In this section I turn to 11 films that contain germanium. Their minimum direct gap, mean nearest-neighbour distance and surface energy, as listed below, come from calculations with PBEsol that I carried out in VASP.

| crystal | crystal structure | film | minimum direct gap (eV) | mean nearest-neighbour distance (Å) | surface energy (J/m²) |
|---|---|---|---|---|---|
| TiGeO4(001) | P-42_1m | 11.8 Å | 1.552 | 1.8511 | 1.957 |
| MgGeN2(100) | Pna2_1 | 11.0 Å | 1.451 | 1.8658 | 1.766 |
| ZrGeO4(101) | I4_1/a | 13.3 Å | 3.451 | 1.8275 | 1.620 |
| MgGeO3(11-20) | R-3 | 7.4 Å | 2.663 | 1.8776 | 1.479 |
| CaGeN2(110) | I-42d | 7.7 Å | 2.005 | 1.9481 | 1.414 |
| HfGeO4(001) | I4_1/a | 10.4 Å | 3.922 | 1.8321 | 1.144 |
| Si4GeC(010) | Cm | 3.6 Å | 1.165 | 1.9807 | 1.068 |
| Si2Ge2SnC(100) | Imm2 | 3.8 Å | 1.161 | 2.0460 | 0.902 |
| GeO2(0001) | P3_121 | 7.6 Å | 2.829 | 1.7579 | 0.863 |
| Mg2Ge(111) | antifluorite | 11.0 Å | 0.789 | 2.7157 | 0.651 |
| GePb2C(11-20) | R3m | 4.0 Å | 0.498 | 2.3326 | 0.473 |

- Of the crystals in the table, HfGeO4(001) has the largest minimum direct gap, 3.922 eV, and GePb2C(11-20) the smallest, 0.498 eV.
- I find that minimum direct gap and mean nearest-neighbour distance tend to move in opposite directions: where the minimum direct gap is larger, the mean nearest-neighbour distance is usually smaller.
- A counterexample: MgGeO3(11-20) (minimum direct gap 2.663 eV, mean nearest-neighbour distance 1.8776 Å) and TiGeO4(001) (minimum direct gap 1.552 eV, mean nearest-neighbour distance 1.8511 Å). The minimum direct gap of MgGeO3(11-20) is larger, yet its mean nearest-neighbour distance is larger.
- Averaged over the 5 crystals that contain oxygen, the minimum direct gap is 2.883 eV. For the remaining crystals the mean is 1.178 eV.